Using VASP 6.6.1 with PBEsol, the maximum gap near the Fermi level and outward shift of the neighbours were calculated for 19 oxygen vacancies, and the results are gathered in the table.

```
crystal,crystal structure,defect,max. gap near the Fermi level (eV),mean outward shift of neighbours (Å)
HfSiO4,Cmmm,"O vacancy (next to 2 Si), cell of 23 atoms",2.0,0.302
SrTiO3,R3m,"O vacancy, cell of 34 atoms",2.2,0.149
Zn2SnO4,spinel,"O vacancy, cell of 27 atoms",0.6,0.041
MgO,wurtzite,"O vacancy, cell of 35 atoms",2.1,0.006
ZrO2,Pca2_1,"O vacancy (4-fold site), cell of 23 atoms",2.3,0.002
Mg2Ti3O8,P6_3mc,"O vacancy (next to 1 Mg and 3 Ti), cell of 25 atoms",1.8,-0.012
HfTiGe2O8,Immm,"O vacancy (next to 2 Ge and 1 Hf), cell of 35 atoms",1.1,-0.025
Ti3PbO8,Cmmm,"O vacancy (next to 1 Pb and 2 Ti), cell of 23 atoms",1.6,-0.044
Mg2SiO4,spinel,"O vacancy, cell of 27 atoms",2.5,-0.092
MgGeO3,Cmcm,"O vacancy (2-fold site), cell of 29 atoms",1.8,-0.100
TiO2,I4_1/amd,"O vacancy, +2.4% biaxial strain in the (001) plane, cell of 23 atoms",2.7,-0.103
Ta3NbO10,P1,"O vacancy (site 1 of 10), cell of 27 atoms",2.1,-0.107
MgZn2O3,Cmc2_1,"O vacancy (site 3 of 3), cell of 23 atoms",1.8,-0.183
InCu7O4,P2/m,"O vacancy (3-fold site), cell of 23 atoms",0.3,-0.208
ZnCdRh4O8,F-43m,"O vacancy (next to 1 Cd and 3 Rh), cell of 27 atoms",0.5,-0.240
CdO,Imm2,"O vacancy, −1% biaxial strain in the (110) plane, cell of 31 atoms",1.1,-0.264
CaSiO3,P-1,"O vacancy (site 1 of 9), cell of 29 atoms",4.3,-0.269
Zr2SiGeO8,P-4m2,"O vacancy (next to 1 Ge and 1 Zr), cell of 23 atoms",3.7,-0.292
CsP2H5O8,P-1,"O vacancy (site 7 of 8), cell of 31 atoms",5.5,-1.078
```

Of all entries, the O vacancy in CsP2H5O8 shows the largest maximum gap near the Fermi level, 5.5 eV, and the O vacancy in InCu7O4 the smallest, 0.3 eV. The outward shift of the neighbours does not follow the maximum gap near the Fermi level in any clear way across this set. The mean maximum gap near the Fermi level is 1.0 eV among the 3 crystals that contain zinc and 2.3 eV among the rest.